## Results for crystals of space group Pmm2: density of states near the Fermi level and lattice parameter a

Below are the calculated density of states near the Fermi level and lattice parameter a of 13 crystals of space group Pmm2. The calculations used LAK as implemented in VASP. The mean atomic mass depends only on the formula of a crystal and is therefore not part of the calculated results.

```
crystal,DOS within 0.2 eV of the Fermi level (states/eV per atom),mean atomic mass (u),a (Å)
BSi2N,0.151,20.2,2.6332
NiRu3,1.041,90.5,2.7291
VWC2,0.750,64.7,2.7842
NbVN2,0.092,43.0,2.8075
NbWC2,0.620,75.2,2.8716
TaWC2,0.624,97.2,2.8742
TaNb3CN3,0.384,64.2,2.8956
TiNbW2C4,0.503,69.6,2.9941
TiTaCo5Ru,0.862,78.1,3.6923
Zr2HfTiSi4,0.401,65.1,3.8082
Zr2HfTaSi4,0.416,81.8,3.8100
Zr2HfNbSi4,0.434,70.8,3.8224
Si3Ge3SnC,0.077,54.1,3.8284
```

Among these crystals, NiRu3 has the highest density of states near the Fermi level, 1.041 states/eV per atom, and Si3Ge3SnC has the lowest, 0.077 states/eV per atom. On the whole, mean atomic mass and density of states near the Fermi level rise together in this table: where the mean atomic mass is higher, the density of states near the Fermi level is mostly higher too.

The comparison of Zr2HfTaSi4 with VWC2 runs against the tendency: the mean atomic mass of Zr2HfTaSi4 is higher (81.8 u against 64.7 u), whereas its density of states near the Fermi level is lower (0.416 states/eV per atom against 0.750 states/eV per atom). In the series VWC2 0.750 states/eV per atom, NbWC2 0.620 states/eV per atom, TaWC2 0.624 states/eV per atom, only one element changes, moving down a group of the periodic table, but the density of states near the Fermi level does not change in a single direction.

It should be kept in mind that these calculations say nothing about whether each crystal can actually be made. Some of them are known only on paper.